# Substitution energy, distance to the site's neighbours and density of states near the Fermi level for cadmium-doped crystals that contain cobalt

Given below: substitution energy, distance to the site's neighbours and density of states near the Fermi level of 8 cadmium-doped crystals that contain cobalt. All values were calculated with PBEsol, using the unnamed code.

| crystal | crystal structure | defect | substitution energy (eV) | mean distance to neighbours (Å) | DOS within 0.4 eV of the Fermi level (states/eV per atom) |
|---|---|---|---|---|---|
| AlCo2Si2 | P-3m1 | Cd-doped, cell of 45 atoms | 2.39 | 2.462 | 0.368 |
| AlFeCo2 | Heusler | Cd-doped, cell of 32 atoms | 2.48 | 2.526 | 0.454 |
| AlCo | CsCl type | Cd-doped, cell of 32 atoms | 2.46 | 2.527 | 0.471 |
| GaCo | CsCl type | Cd-doped, cell of 32 atoms | 1.48 | 2.556 | 0.591 |
| Co | fcc | Cd-doped, cell of 27 atoms | 1.26 | 2.559 | 1.058 |
| Al6CoNiCu2 | P3m1 | Cd-doped, cell of 30 atoms | 1.34 | 2.697 | 0.220 |
| CoAg | R-3m | Cd-doped, cell of 32 atoms | -0.21 | 2.711 | 1.125 |
| CoTe2 | Pnnm | Cd-doped, cell of 24 atoms | 1.24 | 2.830 | 0.680 |

Density of states near the Fermi level and substitution energy mostly run opposite: a higher density of states near the Fermi level usually means a lower substitution energy. Counterexample: Cd-doped AlCo and Cd-doped Al6CoNiCu2. Density of states near the Fermi level: 0.471 states/eV per atom and 0.220 states/eV per atom. Substitution energy: 2.46 eV and 1.34 eV. So Cd-doped AlCo has the higher density of states near the Fermi level and yet the higher substitution energy. The highest density of states near the Fermi level belongs to Cd-doped CoAg, at 1.125 states/eV per atom. The lowest belongs to Cd-doped Al6CoNiCu2, at 0.220 states/eV per atom. The defects are neutral, and their energies are for atoms exchanged with the pure elements.